I calculated the formation energy and net spin moment per atom of 11 crystals of two elements with PBEsol, using GPAW 26.7.0, and collected the results in the table below.

```
crystal              formation energy (eV/atom)  net moment per atom (μB)
GaCo2 (Cmmm)                             0.0260                       0.0
TiFe2 (C2/m)                            -0.0623                       0.0
AlCo (WC type)                          -0.3308                       0.3
CoCu3 (Cu3Au type)                       0.1888                       0.3
V7Fe6 (R-3m)                            -0.1587                       0.3
Co3Ge2 (P-6m2)                          -0.1585                       0.4
ZrMn2 (cubic Laves)                     -0.2445                       0.5
VPt (CsCl type)                         -0.1910                       0.9
ScCo5 (P6/mmm)                          -0.0962                       1.1
MnFe2 (Cmme)                             0.0438                       1.7
FeCo3 (P4/mmm)                           0.0346                       1.8
```

The formation energy ranges from -0.3308 eV/atom for AlCo up to 0.1888 eV/atom for CoCu3. I could not find a clear link between the formation energy and the net spin moment per atom in these data.